For 9 crystals with the zinc-blende structure, the table gives minimum direct gap and mean nearest-neighbour distance. The values come from HSE06 calculations run in the unnamed code. The mean atomic mass follows directly from each formula and is not a result of the calculations.

| crystal | minimum direct gap (eV) | mean atomic mass (u) | mean nearest-neighbour distance (Å) |
|---|---|---|---|
| MgS | 4.5 | 28.2 | 2.45 |
| BeTe | 4.5 | 68.3 | 2.44 |
| SiGe | 2.5 | 50.4 | 2.40 |
| ZnTe | 2.2 | 96.5 | 2.66 |
| CdS | 2.1 | 72.2 | 2.55 |
| CdSe | 1.5 | 95.7 | 2.66 |
| GaSb | 0.8 | 95.7 | 2.66 |
| InN | 0.5 | 64.4 | 2.16 |
| InAs | 0.4 | 94.9 | 2.65 |

Similar mean nearest-neighbour distances (2.45 Å for MgS, 2.44 Å for BeTe) do not bring similar mean atomic masses here: 28.2 u against 68.3 u. On the whole, mean atomic mass follows mean nearest-neighbour distance: where the mean nearest-neighbour distance is larger, the mean atomic mass tends to be higher. MgS and InN go against this: MgS has the larger mean nearest-neighbour distance of the two (2.45 Å against 2.16 Å), yet its mean atomic mass is lower, 28.2 u against 64.4 u.